# Results for crystals that contain cadmium: mean nearest-neighbour distance, density, effective electron mass and band gap

Each row of the table is one of 12 crystals that contain cadmium. The columns give the mean nearest-neighbour distance, density, effective electron mass and band gap. All entries were obtained with PBE in VASP.

\begin{tabular}{lrrrrr}
\hline
crystal & structure & mean nearest-neighbour distance (Å) & density (g/cm³) & electron mass (mₑ) & band gap (eV) \\
\hline
MgZn2CdSe4 & P3m1 & 2.527 & 4.66 & 0.101 & 0.90 \\
Cd6Te5Se & P31m & 2.793 & 5.48 & 0.054 & 0.53 \\
MgAl3InCdS8 & R3m & 2.466 & 3.41 & 0.404 & 1.87 \\
ZrCdSeC & P3m1 & 2.236 & 5.22 & 3.567 & 0.93 \\
Mg4CdO5 & I4/m & 2.091 & 4.57 & 0.291 & 2.28 \\
Sc2CdTe4 & I-4 & 2.819 & 4.44 & 0.532 & 1.40 \\
CaCdF4 & P4/mmm & 2.383 & 4.55 & 0.515 & 4.05 \\
Be3CdSe2S2 & P3m1 & 2.194 & 4.04 & 0.312 & 2.22 \\
MgZnCd2Se4 & Pm & 2.567 & 4.76 & 0.103 & 1.00 \\
Cd4Pb2TeS5 & P3m1 & 2.667 & 5.24 & 0.259 & 0.90 \\
Mg2ZnCdO4 & I4/mmm & 2.168 & 5.50 & 0.221 & 0.53 \\
Zn2CdHg2S5 & Imm2 & 2.440 & 5.60 & 0.080 & 0.55 \\
\hline
\end{tabular}

The band gap and the density tend to move in opposite directions. This holds for most entries. CaCdF4 does not fit this pattern when set beside MgAl3InCdS8. Its band gap is larger, 4.05 eV against 1.87 eV. Its density is higher, 4.55 g/cm³ against 3.41 g/cm³. Split the table into the 4 crystals that contain zinc and the others. The mean band gap is 0.74 eV in the first group. It is 1.77 eV in the second.